These 15 crystals of four elements are listed with their Poisson's ratio, Debye temperature and volume per atom, which we calculated with SevenNet-l3i5 in SevenNet 0.13.0.

```
crystal      structure  Poisson's ratio  elastic Debye temperature (K)  volume per atom (Å³)
Mg3CdCu2Te6         Pm            0.340                            163                 32.00
Co2NiCuSn4        C2/m            0.419                            199                 17.74
Cs2HgPbF6       P4/mmm            0.338                            200                 22.02
TaNb2Ru2W         P4mm            0.432                            200                 16.49
Zn2Cd2SeS3        P3m1            0.360                            225                 23.98
In3AsPN           P3m1            0.312                            256                 23.64
LuRe2SiC          Cmcm            0.400                            257                 15.44
La2HfPbO6          R-3            0.310                            303                 16.69
Al3GaPb2O8          P1            0.269                            335                 14.99
HfTiMo2Si8          Pm            0.376                            389                 14.59
Sc2NbCoO6         C2/m            0.315                            415                 12.51
AlInCu2O4        P-3m1            0.354                            423                 12.15
ScAlCu2O4        P-3m1            0.346                            485                 11.62
TaNbSi3C5         P3m1            0.336                            511                 11.96
Li2AlGaO4         C2/m            0.261                            693                  8.77
```

On the whole, the crystals with a larger volume per atom are the ones with a lower Debye temperature. Take Zn2Cd2SeS3 and Co2NiCuSn4: the volume per atom is larger for Zn2Cd2SeS3 (23.98 Å³ against 17.74 Å³), but the Debye temperature is higher (225 K against 199 K). Compare In3AsPN with TaNb2Ru2W as well. The volume per atom is larger for In3AsPN, 23.64 Å³ against 16.49 Å³, yet the Debye temperature of In3AsPN is higher: 256 K against 200 K for TaNb2Ru2W. The largest volume per atom belongs to Mg3CdCu2Te6, at 32.00 Å³, and the smallest volume per atom to Li2AlGaO4, at 8.77 Å³. Split the table: the 6 crystals that contain oxygen average 12.79 Å³ in volume per atom, the remaining ones 19.76 Å³.